## Computed volume per atom, shear modulus and bulk modulus for a set of crystals that contain rubidium

The table below collects the calculated volume per atom, shear modulus and bulk modulus of 6 crystals that contain rubidium, obtained with r2SCAN in VASP.

| crystal | structure | volume per atom (Å³) | shear modulus (GPa) | bulk modulus (GPa) |
|---|---|---|---|---|
| RbBiO3 | cubic perovskite | 15.5 | 80.1 | 103.31 |
| RbF | zinc blende | 29.9 | 1.9 | 19.84 |
| Rb2Se | antifluorite | 43.5 | 6.7 | 15.26 |
| CsRbPtI6 | F-43m | 42.0 | 5.8 | 11.14 |
| RbMgBi | P4/nmm | 35.9 | 12.7 | 20.25 |
| RbClO3 | R3m | 17.1 | 12.3 | 21.50 |

A larger volume per atom is, for the most part, accompanied by a lower bulk modulus. Against this tendency, Rb2Se has a larger volume per atom than CsRbPtI6 (43.5 Å³ against 42.0 Å³) but a higher bulk modulus (15.26 GPa against 11.14 GPa). With 43.5 Å³, Rb2Se has the largest volume per atom in the table, and RbBiO3 has the smallest, at 15.5 Å³.